### Defect formation energy and outward shift of the neighbours of point defects in crystals that contain copper

The table below covers 9 point defects in crystals that contain copper and gives the defect formation energy and outward shift of the neighbours of each. PET-OMAD-S calculations in UPET supply every value.

| crystal | crystal structure | defect | defect formation energy (eV) | mean outward shift of neighbours (Å) |
|---|---|---|---|---|
| ZrCuSiP | P4/nmm | Zr vacancy, cell of 31 atoms | 4.7 | -0.026 |
| Cu4I3Cl | P-43m | I vacancy, cell of 31 atoms | 1.9 | 2.009 |
| Cu3AgPt | R3m | Pt vacancy, cell of 34 atoms | 1.6 | -0.044 |
| Mg3CdCu8 | P-4m2 | Cu vacancy (site 1 of 2), cell of 23 atoms | 1.1 | -0.032 |
| MgCuSn | half-Heusler | Mg-on-Sn antisite, cell of 24 atoms | 0.9 | 0.050 |
| Al5Cu | P-3m1 | Al vacancy (site 2 of 5), cell of 47 atoms | 0.7 | -0.032 |
| Al9CuAgIr | P4mm | Al vacancy (next to 8 Al and 4 Ir), cell of 23 atoms | 0.4 | -0.091 |
| AlCuPt2 | P4/mmm | Al-on-Cu antisite, cell of 32 atoms | -1.5 | 0.011 |
| Al4CuRu | P4/mmm | Ru-on-Cu antisite, cell of 24 atoms | -1.6 | 0.005 |

We see no clear link between the defect formation energy and the outward shift of the neighbours across this table. The defect formation energy ranges from -1.6 eV for the Ru-on-Cu antisite in Al4CuRu to 4.7 eV for the Zr vacancy in ZrCuSiP. For the 4 crystals that contain aluminium, the defect formation energy averages -0.5 eV, compared with 2.0 eV for the rest.

The defects are neutral, and their energies refer to atoms exchanged with the pure elements.